Below, transverse speed of sound and elastic constant C44 for 14 crystals of three elements. All of it was calculated in MACE at the MACE-MPA-0 level.

```
crystal,structure,transverse speed of sound (km/s),C44 (GPa)
Cd2PI,R-3m,1.5,8.88
FeNiSb,P-62m,1.6,13.00
ZnBeTe2,P3m1,2.3,21.65
Ca2LiGa,Heusler,2.8,26.43
In3SbP2,I-4m2,2.1,30.06
ScPtSb,half-Heusler,2.3,56.89
MnNiF6,R-3,3.3,57.95
TiAl10W,P312,3.9,70.00
NiPtSi,P-62m,1.9,78.47
FeNi3Pt4,P-4m2,2.3,99.72
Ga3AlN4,R-3m,4.3,102.85
HfVN2,P3m1,3.3,124.39
Mn3FeNi12,Im-3m,3.4,128.75
LuTiN2,P4/mmm,4.2,156.58
```

As the elastic constant C44 goes up, the transverse speed of sound mostly goes up with it. Compare NiPtSi and Ca2LiGa. The elastic constant C44 of NiPtSi is higher (78.47 GPa against 26.43 GPa), but its transverse speed of sound is lower (1.9 km/s against 2.8 km/s).